Distance to the site's neighbours, density of states near the Fermi level and change in volume per atom of point defects in crystals that contain carbon

The data set contains 10 point defects in crystals that contain carbon. For each, the distance to the site's neighbours, density of states near the Fermi level and change in volume per atom were calculated with r2SCAN, using VASP 6.6.1.

| crystal | crystal structure | defect | mean distance to neighbours (Å) | DOS within 0.4 eV of the Fermi level (states/eV per atom) | change in volume (%) |
|---|---|---|---|---|---|
| HfNbC2 | P4/mmm | Zr-doped, cell of 32 atoms | 2.2942 | 0.26 | 0.3 |
| Hf2Ta3C5 | R-3m | 6.67% O | 2.3830 | 0.23 | 0.3 |
| Zr2HfCN2 | P3m1 | P-doped, cell of 24 atoms | 2.4606 | 0.29 | 4.3 |
| HfC | rock salt | Ge-doped, cell of 32 atoms | 2.4863 | 0.13 | 3.3 |
| TaNbC | P3m1 | 11.1% V | 2.1118 | 0.31 | −1.2 |
| TaNbC2 | P4/mmm | 25% Ti | 2.2203 | 0.33 | −1.0 |
| Si3C | P-4m2 | 4.17% Al | 2.3550 | 0.16 | −0.1 |
| Ti2SnC | P6_3/mmc | 25% Ta | 2.2031 | 0.46 | 0.7 |
| TiTaCN | R3m | 25% O | 2.3013 | 0.30 | 0.8 |
| TaNb2C3 | P-3m1 | Ti-doped, cell of 24 atoms | 2.2157 | 0.33 | −0.7 |

Of the crystals listed, Ge-doped HfC has the largest distance to the site's neighbours (2.4863 Å) and TaNbC with 11.1% V the smallest (2.1118 Å). In general, a higher density of states near the Fermi level is accompanied by a smaller distance to the site's neighbours, with some exceptions.

P-doped Zr2HfCN2 and Si3C with 4.17% Al run against the tendency: with a density of states near the Fermi level of 0.29 states/eV per atom against 0.16 states/eV per atom, P-doped Zr2HfCN2 has the higher density of states near the Fermi level, whereas its distance to the site's neighbours, 2.4606 Å against 2.3550 Å, is larger. The 4 crystals that contain hafnium have a mean distance to the site's neighbours of 2.4060 Å, compared with 2.2345 Å for the others.